# Substitution energy, distance to the site's neighbours and change in volume per atom across silver-doped crystals

For 19 silver-doped crystals I calculated the substitution energy, distance to the site's neighbours and change in volume per atom with MACE-MPA-0, using MACE, and collected the results in the table below.

| crystal | crystal structure | defect | substitution energy (eV) | mean distance to neighbours (Å) | change in volume (%) |
|---|---|---|---|---|---|
| PdIr2 | I4/mmm | Ag-doped, −0.8% biaxial strain in the (001) plane, cell of 27 atoms | 1.022 | 2.75 | 0.349 |
| TiAlRu2 | Heusler | Ag-doped, cell of 32 atoms | 1.025 | 2.72 | 0.522 |
| Al8CdCu3 | Cmmm | Ag-doped, cell of 24 atoms | 0.507 | 2.65 | 2.427 |
| Ti | P6/mmm | Ag-doped, cell of 36 atoms | 0.588 | 2.98 | -0.244 |
| MgZnSe2 | I-42d | Ag-doped, cell of 32 atoms | 2.456 | 2.65 | 1.000 |
| CaMgNi4 | F-43m | Ag-doped, cell of 24 atoms | 0.642 | 2.94 | 0.164 |
| CaZnO2 | P3m1 | Ag-doped, cell of 48 atoms | 5.535 | 2.37 | -0.303 |
| CaPdBr6 | R-3 | Ag-doped, cell of 32 atoms | 1.110 | 2.71 | 1.324 |
| NiB | Cmcm | Ag-doped, cell of 24 atoms | 3.189 | 2.29 | 3.830 |
| Mg2Al5 | I4/mmm | Ag-doped, cell of 35 atoms | -0.177 | 2.95 | -0.880 |
| ZnGeN2 | Pna2_1 | Ag-doped, cell of 32 atoms | 2.615 | 2.24 | 1.188 |
| Pt | fcc | Ag-doped, cell of 27 atoms | 0.173 | 2.81 | 0.108 |
| Rh | fcc | Ag-doped, cell of 27 atoms | 1.129 | 2.75 | 0.591 |
| AlPt3 | P4/mbm | Ag-doped, cell of 32 atoms | 0.760 | 2.86 | 0.348 |
| SrNi2Ge | P6_3/mmc | Ag-doped, cell of 32 atoms | 0.579 | 2.62 | 1.085 |
| CdGeAs2 | I-42d | Ag-doped, cell of 40 atoms | 0.572 | 2.59 | -0.584 |
| LaOs4As12 | Im-3 | Ag-doped, cell of 34 atoms | 1.610 | 2.61 | 1.417 |
| TiSi2O6 | C2 | Ag-doped, cell of 36 atoms | 11.876 | 1.99 | -0.890 |
| HfSiO4 | Cmmm | Ag-doped, cell of 24 atoms | 8.251 | 2.17 | 6.059 |

The highest substitution energy in the table belongs to Ag-doped TiSi2O6 (11.876 eV). The lowest belongs to Ag-doped Mg2Al5 (-0.177 eV). As a rough rule, crystals with a larger distance to the site's neighbours here tend to have a lower substitution energy, though not in every case. Ag-doped Rh and Ag-doped CdGeAs2 go against the trend. The distance to the site's neighbours is larger for Ag-doped Rh (2.75 Å versus 2.59 Å), but the substitution energy of Ag-doped Rh (1.129 eV) is higher than that of Ag-doped CdGeAs2 (0.572 eV). We see the same kind of exception with Ag-doped AlPt3 and Ag-doped Al8CdCu3. Although the distance to the site's neighbours of Ag-doped AlPt3 is larger (2.86 Å against 2.65 Å), its substitution energy is higher: 0.760 eV for Ag-doped AlPt3 versus 0.507 eV for Ag-doped Al8CdCu3. Among the 3 crystals that contain oxygen, the mean substitution energy is 8.554 eV. The remaining crystals give 1.113 eV. For clarity: the defects carry no charge, and the energies assume atoms are exchanged with the pure elements.